## Survey of band gap, density and volume per atom across crystals of space group Amm2

The band gap, density and volume per atom tabulated here were calculated for 11 crystals of space group Amm2. The calculations used PBEsol and were run in the unnamed plane-wave code. Unlike the other columns, the mean atomic mass is taken from the formula rather than from the calculations.

| crystal | mean atomic mass (u) | band gap (eV) | density (g/cm³) | volume per atom (Å³) |
|---|---|---|---|---|
| Ti3O4 | 29.7 | 0.00 | 4.95 | 10.0 |
| Ni3Si | 51.0 | 0.00 | 8.18 | 10.4 |
| Al3Ni5 | 46.8 | 0.00 | 6.87 | 11.3 |
| BaSrTi2O6 | 41.7 | 1.86 | 5.66 | 12.2 |
| Al2O3 | 20.4 | 4.01 | 2.71 | 12.5 |
| BaTiO3 | 46.6 | 2.15 | 6.10 | 12.7 |
| PbZrO3 | 69.3 | 2.60 | 7.96 | 14.5 |
| ScAl3 | 31.5 | 0.00 | 3.10 | 16.9 |
| Ge7Sn | 78.4 | 0.00 | 5.36 | 24.3 |
| AlGa3Sb4 | 90.4 | 0.16 | 5.23 | 28.7 |
| MgCd3Te4 | 109.0 | 0.98 | 5.33 | 34.0 |

Within this set, knowing the volume per atom of a crystal says little about its band gap. Splitting the table, the 5 entries that contain oxygen average 2.12 eV in band gap, compared with 0.19 eV for the others. Al2O3 and BaTiO3 are practically level in volume per atom, with 12.5 Å³ and 12.7 Å³, yet their band gap differs clearly, being 4.01 eV for the former and 2.15 eV for the latter.